Comparison of band gap, ionisation energy and electron affinity across films that contain silicon

The values of band gap, ionisation energy and electron affinity shown here for 9 films that contain silicon come from PBEsol calculations carried out in VASP.

| crystal | crystal structure | film | band gap (eV) | ionisation energy (eV) | electron affinity (eV) |
|---|---|---|---|---|---|
| Si3Ge2Sn(010) | Imm2 | 4.0 Å, H-capped | 1.454 | 4.742 | 3.29 |
| Si2Ge2PN3O2(100) | – | 10 Å, P at the surface | 1.915 | 5.721 | 3.81 |
| Zr3Si3N6Cl2F4(010) | – | 7 Å, Cl at the surface | 2.740 | 5.894 | 3.15 |
| Mg2Si(111) | antifluorite | 14.6 Å | 0.376 | 3.329 | 2.95 |
| SiSnC(11-20) | P3m1 | 3.6 Å | 1.084 | 5.145 | 4.06 |
| SiGeSn2O8(100) | Cmm2 | 9.6 Å | 0.917 | 7.050 | 6.13 |
| Y2Si3N4O3(100) | P-42_1m | 7.6 Å | 1.379 | 4.468 | 3.09 |
| Si2Ge(110) | C2/m | 11.1 Å, H-capped | 1.111 | 4.748 | 3.64 |
| Si2Sn(100) | I-4m2 | 6.1 Å, H-capped | 0.904 | 4.580 | 3.68 |

SiGeSn2O8(100) has the largest electron affinity in the table, at 6.13 eV, while Mg2Si(111) has the smallest electron affinity, at 2.95 eV. Crystals with a larger electron affinity mostly show a higher ionisation energy as well, with some exceptions. Comparing Si2Sn(100) and Zr3Si3N6Cl2F4(010) shows an exception. The electron affinity is larger for Si2Sn(100) (3.68 eV) than for Zr3Si3N6Cl2F4(010) (3.15 eV). The ionisation energy, however, is lower for Si2Sn(100) (4.580 eV) than for Zr3Si3N6Cl2F4(010) (5.894 eV). Averaged over the 4 entries that contain tin, the electron affinity comes to 4.29 eV, against 3.33 eV for the remaining crystals.